**Overview of the calculated transverse speed of sound, band gap and mean nearest-neighbour distance of crystals of space group C2/m**

The table reports transverse speed of sound, band gap and mean nearest-neighbour distance for 15 crystals of space group C2/m. These values were not measured but calculated, with PBEsol in GPAW. The mean atomic mass is not a result of the calculations but follows directly from the chemical formula. It should be kept in mind that such calculations do not establish whether each of these crystals can be synthesized. Some are known only as computed structures.

```
crystal     transverse speed of sound (km/s)  band gap (eV)  mean nearest-neighbour distance (Å)  mean atomic mass (u)
Sr                                       1.6            0.0                                 4.19                  87.6
NbAs2                                    3.6            0.0                                 2.60                  80.9
ReGe2                                    3.0            0.0                                 2.53                 110.5
TaAsP                                    3.4            0.0                                 2.54                  95.6
Mg3BiAs                                  2.0            0.2                                 2.74                  71.4
SrCaCd4P4                                2.7            0.8                                 2.68                  70.1
SrCaMg4Sb4                               2.6            0.8                                 2.92                  71.2
Rb4PdPtC4                                1.9            1.3                                 2.15                  69.1
NaLiS2                                   3.1            1.3                                 2.39                  23.5
NaLiY2Se4                                2.4            1.6                                 2.85                  65.5
NaLi2Y3S6                                3.1            1.9                                 2.70                  41.3
Na2LiY3S6                                3.1            2.1                                 2.73                  42.7
GeO2                                     3.9            2.1                                 1.90                  34.9
Sr2HfSnO6                                3.4            4.1                                 2.15                  56.8
ScAlO3                                   4.7            4.2                                 1.83                  24.0
```

An inverse relation between transverse speed of sound and mean nearest-neighbour distance is seen: the crystals with a higher transverse speed of sound mostly show a smaller mean nearest-neighbour distance. An exception to this tendency is provided by Na2LiY3S6 and Rb4PdPtC4: Na2LiY3S6 has the higher transverse speed of sound of the two (3.1 km/s against 1.9 km/s), yet its mean nearest-neighbour distance (2.73 Å) is larger than that of Rb4PdPtC4 (2.15 Å). Values of the transverse speed of sound range from 1.6 km/s for Sr to 4.7 km/s for ScAlO3.